**Worked example with films with (10-10) faces: work function and density of states near the Fermi level**

Below you will find 10 films with (10-10) faces. Their work function and density of states near the Fermi level were calculated with PBE, and SIESTA was the program used. One detail to keep in mind is that the crystal structures were relaxed with LDA before these calculations were made.

```
crystal           crystal structure    film  work function (eV)  DOS within 0.2 eV of the Fermi level (states/eV per atom)
Ba2TiNbS6(10-10)              P-3m1  11.5 Å               3.423                                                      0.106
TaGeC2(10-10)                P6_3mc  14.1 Å               4.498                                                      0.232
NbSiC2(10-10)                P6_3mc   8.2 Å               3.525                                                      0.252
TiO(10-10)                    P-62m  15.6 Å               3.092                                                      0.418
Sc2VN3(10-10)                 P-3m1   7.9 Å               2.547                                                      0.420
ZrTiN2(10-10)                  R-3m   4.5 Å               3.455                                                      0.473
CuSn(10-10)               NiAs type   7.1 Å               4.012                                                      0.487
RbC8(10-10)                  P6/mmm  12.8 Å               2.553                                                      0.491
TiMoN2(10-10)                 P-3m1   7.3 Å               3.878                                                      0.569
NbMnGe(10-10)                 P-62m   5.5 Å               3.822                                                      0.860
```

The largest work function belongs to TaGeC2(10-10), at 4.498 eV. At the other end sits Sc2VN3(10-10), whose work function of 2.547 eV is the smallest in the table. Within this table, knowing the density of states near the Fermi level of a crystal does not help to predict its work function in any clear way.